Table of degree of spin polarisation near the Fermi level and volume per atom for crystals of space group Cmmm

The table below lists the degree of spin polarisation near the Fermi level and volume per atom of 12 crystals of space group Cmmm, calculated with PBEsol in VASP 6.6.1.

| crystal | degree of spin polarisation (%) | volume per atom (Å³) |
|---|---|---|
| Co2RhRu | 0 | 11.812 |
| Mn2Co3Pt | 1 | 11.759 |
| Al4CoPtRh2 | 2 | 12.996 |
| TiMnGa2 | 4 | 14.042 |
| CoCuO4 | 17 | 9.056 |
| MoSeO4 | 21 | 11.461 |
| Al3Fe5 | 33 | 11.132 |
| TaCrS4 | 39 | 18.413 |
| TaCrSe4 | 41 | 21.506 |
| CrNiF4 | 50 | 11.453 |
| CrPbO4 | 97 | 11.719 |
| TaCrO4 | 97 | 10.719 |

No clear relation between volume per atom and degree of spin polarisation near the Fermi level is seen in this table. The degree of spin polarisation near the Fermi level of Co2RhRu (0 %) and that of CrPbO4 (97 %) differ clearly, even though their volume per atom is almost the same (11.812 Å³ and 11.719 Å³). The 5 crystals that contain chromium have a mean degree of spin polarisation near the Fermi level of 65 %. For the remaining crystals it is 11 %.